### Table of maximum atomic spin moments for crystals that contain manganese

Below are the maximum atomic spin moments of 13 crystals that contain manganese. The calculations used r2SCAN as implemented in VASP 6.6.1. All structures had been relaxed beforehand with PBE+U. No calculation is needed for the mean atomic mass, since the formula determines it.

```
crystal             mean atomic mass (u)  max. spin moment of an atom (μB)
NaHfMnF7 (Cmcm)                    38.94                              4.64
K2MnAlF7 (Imma)                    26.65                              4.63
Mn5CuF12 (Cmmm)                    31.46                              4.62
Ba2Mn2NiF10 (C2/m)                 42.21                              4.61
Mn2P2O7 (C2/m)                     25.80                              4.59
MgMnGeO4 (Pnma)                    30.84                              4.57
Cs3MnF5 (P4/mbm)                   60.96                              4.52
NaMnPdF6 (P4_2nm)                  33.15                              4.45
NaMnWO4 (P4_122)                   46.54                              4.43
Mn9Zn3O16 (C2)                     33.81                              4.43
Li3MnFe3O8 (R-3m)                  24.75                              4.11
RbK5Mn2O7 (Pc)                     33.52                              2.94
Na3VMn2O8 (P-3m1)                  25.56                              2.60
```

The maximum atomic spin moment is largest for NaHfMnF7, at 4.64 μB, and smallest for Na3VMn2O8, at 2.60 μB. No clear trend links the mean atomic mass to the maximum atomic spin moment across these crystals. The 6 crystals that contain fluorine have a mean maximum atomic spin moment of 4.58 μB, the others a mean of 3.95 μB.